Point defects in crystals that contain lanthanum: maximum shift of a host atom and defect formation energy

The following table gives maximum shift of a host atom and defect formation energy for 11 point defects in crystals that contain lanthanum. Each value is a calculated one. The method is PBE, and the program is the unnamed code.

```
crystal     crystal structure                               defect  max. shift of a host atom (Å)  defect formation energy (eV)
KLaTi2O6               P4/mmm         Ti vacancy, cell of 39 atoms                           0.21                         14.41
La5Sb3               P6_3/mcm         Sb vacancy, cell of 31 atoms                           0.11                          3.89
LaRh3B2                P6/mmm  La-on-Rh antisite, cell of 36 atoms                           0.90                          3.32
LaFe4P12                 Im-3   P-on-Fe antisite, cell of 34 atoms                           0.17                          2.60
NaLaSeO                   R3m         Na vacancy, cell of 27 atoms                           0.10                          2.22
CaLaCu4Ge4               C2/m    La interstitial, cell of 31 atoms                           4.25                          1.71
La6MgIn                    Cm    La interstitial, cell of 25 atoms                           2.61                          1.33
La2CuO4                  Cmce         Cu vacancy, cell of 27 atoms                           0.17                          0.74
La4InGe4Sn               P4/m  Sn-on-Ge antisite, cell of 30 atoms                           0.09                          0.37
La2ZnNiSb4              P-4m2         Zn vacancy, cell of 31 atoms                           0.28                          0.07
LaAs                rock salt     O interstitial, cell of 33 atoms                           0.33                         -2.18
```

We find no clear link between the maximum shift of a host atom and the defect formation energy here. All defects are neutral, and their energies refer to exchange of atoms with the pure elements.